Table of elastic constant C33 and Young's modulus for crystals that contain magnesium

The following table reports calculated elastic constant C33 and Young's modulus for 12 crystals that contain magnesium. The calculations were made with MACE-MPA-0, and MACE was used throughout. The mean atomic mass is not a result of the calculations. It follows directly from the chemical formula.

| crystal | structure | C33 (GPa) | mean atomic mass (u) | Young's modulus (GPa) |
|---|---|---|---|---|
| Mg3ZnO4 | R-3m | 313.4 | 25.3 | 227.20 |
| Mg3Te2Se | P-3m1 | 90.0 | 67.8 | 69.19 |
| CaMgHf2P4 | P4/mmm | 227.0 | 68.2 | 146.01 |
| MgZnCd2Se2S2 | P3m1 | 89.7 | 67.1 | 45.74 |
| Ca2MgO3 | P-3m1 | 244.5 | 25.4 | 185.37 |
| MgZn2Se3 | P-3m1 | 119.5 | 65.3 | 90.39 |
| Mg2TeS | R3m | 74.7 | 52.1 | 42.19 |
| Mg2PbP2 | P-4m2 | 132.5 | 63.6 | 36.28 |
| CsMg4As2P | P4/mmm | 33.4 | 51.4 | 34.25 |
| MgGeSn2O6 | R3 | 154.0 | 43.0 | 112.97 |
| MgCd2CuO4 | P3m1 | 160.5 | 47.1 | 58.34 |
| Mg4MnO5 | R-3m | 294.4 | 23.2 | 228.44 |

Crystals with a higher Young's modulus tend, on the whole, to have a higher elastic constant C33 as well. The tendency does not hold for Mg3Te2Se and Mg2PbP2. With a Young's modulus of 69.19 GPa, Mg3Te2Se lies above Mg2PbP2 at 36.28 GPa, yet the elastic constant C33 of Mg3Te2Se is lower, with 90.0 GPa against 132.5 GPa.

Another departure concerns MgZn2Se3 and MgCd2CuO4. Although MgZn2Se3 possesses the higher Young's modulus of the two, 90.39 GPa as opposed to 58.34 GPa, its elastic constant C33 of 119.5 GPa is lower than that of MgCd2CuO4, which is 160.5 GPa. At the upper end of the range in elastic constant C33 stands Mg3ZnO4, with 313.4 GPa. At the lower end stands CsMg4As2P, with 33.4 GPa. Taking separately the 5 crystals that contain oxygen, one obtains a mean elastic constant C33 of 233.4 GPa. The remaining crystals give 109.5 GPa.